# Crystals of space group Pna2_1: computed volume per atom and lattice parameter c

We calculated volume per atom and lattice parameter c for 8 crystals of space group Pna2_1 with PBE in SIESTA, and the results are collected in the table below.

| crystal | volume per atom (Å³) | c (Å) |
|---|---|---|
| MgSiN2 | 11.0 | 5.051 |
| ZnGeN2 | 11.9 | 5.260 |
| InAlN2 | 13.2 | 5.432 |
| ScInN2 | 15.5 | 5.590 |
| MgSiP2 | 21.5 | 6.395 |
| CdP2 | 24.1 | 5.270 |
| MgSiAs2 | 24.5 | 6.684 |
| MgSiSb2 | 31.4 | 7.297 |

- Of all the crystals listed, MgSiSb2 has the largest volume per atom (31.4 Å³) and MgSiN2 the smallest (11.0 Å³).
- Sorting by lattice parameter c mostly sorts by volume per atom as well: crystals with a larger lattice parameter c generally show a larger volume per atom.
- The trend breaks for ScInN2 and CdP2. With 5.590 Å against 5.270 Å, the lattice parameter c of ScInN2 is larger, while its volume per atom of 15.5 Å³ is smaller than the 24.1 Å³ of CdP2.
- If we split the table, the 4 crystals that contain nitrogen come to 12.9 Å³ on average for volume per atom, and the remaining ones to 25.4 Å³.

As a rule, PBE gives slightly too large volumes and therefore slightly too low densities.